Results on elastic constant C11, elastic constant C33, maximum zone-centre phonon frequency without LO shift and shear modulus for crystals of space group P-3m1

For 12 crystals of space group P-3m1, elastic constant C11, elastic constant C33, maximum zone-centre phonon frequency without LO shift and shear modulus were calculated with UPET at the PET-OMAD-S level, and the results are collected below.

```
crystal	C11 (GPa)	C33 (GPa)	max. phonon at Γ, no LO shift (cm⁻¹)	shear modulus (GPa)
CuAuSb2	120.97	148.9	195	24
Cu2Ir	385.26	334.4	245	88
Sc3Ge2Cl	81.38	79.3	271	25
Sc3C2Cl	229.54	170.8	601	71
Y3Mg2In	92.43	104.3	221	20
ZnSn2S3	87.10	122.9	257	24
Na2HgCl3	42.67	40.4	210	10
Mg2PbSe2S	98.86	112.2	303	35
SrMg2Si2	58.18	41.8	268	13
SrSi2Sn2	81.95	65.7	262	27
Ti4W5	232.22	263.3	255	35
Ge3Te2S	95.29	75.6	189	30
```

For shear modulus, the range runs from 10 GPa for Na2HgCl3 up to 88 GPa for Cu2Ir. As a rule, a higher shear modulus goes along with a higher elastic constant C11 in this table. For Sc3Ge2Cl and Y3Mg2In, things go the other way: Sc3Ge2Cl leads in shear modulus with 25 GPa against 20 GPa, but its elastic constant C11 is lower, at 81.38 GPa compared with 92.43 GPa. One more exception appears for SrSi2Sn2 and CuAuSb2. Even though SrSi2Sn2 has the higher shear modulus, 27 GPa versus 24 GPa for CuAuSb2, the elastic constant C11 of SrSi2Sn2 is lower, with 81.95 GPa versus 120.97 GPa.